Debye temperature and mean nearest-neighbour distance of crystals of space group Fmmm

Below, 16 crystals of space group Fmmm are listed together with their Debye temperature and mean nearest-neighbour distance. All values were computed in UPET 0.3.1 with PET-OMat-S.

\begin{tabular}{lrr}
\hline
crystal & elastic Debye temperature (K) & mean nearest-neighbour distance (Å) \\
\hline
CoNiB & 595 & 2.120 \\
Mn2Fe3Co7 & 515 & 2.442 \\
Ca2LiMg2B3N6 & 507 & 1.709 \\
MnFe2 & 460 & 2.438 \\
Hf3Co4Ni2Si6 & 443 & 2.366 \\
CoRuB & 437 & 2.229 \\
Mn2Al3InCo2 & 429 & 2.574 \\
WMo6 & 422 & 2.737 \\
MnFe3Co2Ni2 & 398 & 2.473 \\
ReMo2 & 380 & 2.719 \\
NbW6 & 347 & 2.753 \\
Mn7FeNi8 & 342 & 2.501 \\
TaW4 & 327 & 2.752 \\
Ta2WMo2 & 305 & 2.742 \\
Ti2W5 & 303 & 2.750 \\
Rb2Bi3 & 97 & 3.425 \\
\hline
\end{tabular}

Mean nearest-neighbour distance and Debye temperature are negatively correlated in this set: crystals whose mean nearest-neighbour distance is larger mostly have a lower Debye temperature. Compared with CoRuB, Mn2Fe3Co7 combines a larger mean nearest-neighbour distance (2.442 Å versus 2.229 Å) with a higher Debye temperature (515 K versus 437 K), contrary to the tendency stated above. The mean Debye temperature is 513 K for the 3 crystals that contain boron and 367 K for all other crystals in the table.